# Computed transverse speed of sound, elastic constant C12, Poisson's ratio and longitudinal speed of sound for a set of crystals of space group P-6m2

Listed in the table are the transverse speed of sound, elastic constant C12, Poisson's ratio and longitudinal speed of sound of 17 crystals of space group P-6m2, computed with SevenNet-0 using the SevenNet code.

```
crystal    transverse speed of sound (km/s)  C12 (GPa)  Poisson's ratio  longitudinal speed of sound (km/s)
LaZnGa                                  1.3         64           0.4074                                 3.2
Ni2BiSb                                 1.7         94           0.3784                                 3.7
TaInO2                                  1.6        139           0.4107                                 4.0
InNi2Sb                                 1.8        103           0.3857                                 4.2
AlCo2Ag                                 2.4        136           0.3309                                 4.7
Al5Co3Ru2                               2.6        121           0.3323                                 5.3
Co5Cu                                   2.4        194           0.3845                                 5.5
Ta2W3C5                                 2.8        256           0.3449                                 5.8
La2ScGaO6                               2.9        121           0.3505                                 6.1
NbMoSiC                                 2.8        193           0.3885                                 6.6
TaNb5N6                                 3.1        267           0.3709                                 6.8
Sc2GaInO6                               3.5        152           0.3341                                 7.0
ZrNb3N4                                 3.5        249           0.3573                                 7.4
Y2ScAlO6                                3.9        126           0.3181                                 7.5
TiNb2CN2                                4.3        187           0.3090                                 8.2
TiNbN2                                  4.6        259           0.3071                                 8.7
VCr2N3                                  4.0        305           0.3680                                 8.8
```

The elastic constant C12 is highest for VCr2N3 (305 GPa) and lowest for LaZnGa (64 GPa). A higher elastic constant C12 and a higher longitudinal speed of sound tend to go together in these crystals, even if not every crystal fits the pattern. Look at Co5Cu and Y2ScAlO6 to see that the rule is not strict: Co5Cu has a higher elastic constant C12 (194 GPa against 126 GPa), but a lower longitudinal speed of sound (5.5 km/s against 7.5 km/s). Although the elastic constant C12 is almost equal for Ta2W3C5 (256 GPa) and TiNbN2 (259 GPa), their longitudinal speed of sound differs clearly, 5.8 km/s against 8.7 km/s.